The table that follows gives calculated values of outward shift of the neighbours and defect formation energy for 11 point defects in crystals that contain germanium. All calculations were run in SevenNet with SevenNet-0.

```
crystal     crystal structure                                               defect  mean outward shift of neighbours (Å)  defect formation energy (eV)
Ge2SiN4                P2_1/m    Si-on-Ge antisite (site 2 of 2), cell of 28 atoms                                  -0.1                        -2.372
ZnGeN2                    R3m  N vacancy (next to 1 Ge and 3 Zn), cell of 27 atoms                                   0.0                         0.791
Si7Ge                     R3m           Si vacancy (site 1 of 7), cell of 31 atoms                                  -0.2                         1.396
GaGeTe                      –           Ge-on-Te antisite, sheet, cell of 24 atoms                                  -0.1                         1.492
Si9Ge5                     C2           Si vacancy (site 2 of 5), cell of 27 atoms                                  -0.2                         1.892
Sr2Ni2SiGe               Pmm2                         Ge vacancy, cell of 23 atoms                                   0.3                         2.000
Si5GeN8                   I-4  N vacancy (next to 1 Ge and 2 Si), cell of 27 atoms                                  -0.1                         3.635
Si3GeO8                  Cmmm            O vacancy (site 2 of 3), cell of 23 atoms                                   0.0                         5.600
Ge3N4                   I-43d                         Ge vacancy, cell of 27 atoms                                   0.0                         8.316
GeSnO4                   P2/c                         Sn vacancy, cell of 23 atoms                                   0.1                        10.586
SiGeO4                   P2_1                         Si vacancy, cell of 23 atoms                                  -0.2                        15.370
```

In this set, knowing the outward shift of the neighbours of a crystal says little about its defect formation energy. Taken together, the 3 crystals that contain oxygen reach a mean defect formation energy of 10.519 eV. For the remaining crystals the mean is 2.144 eV. The defects are neutral, and their energies refer to atoms exchanged with the pure elements.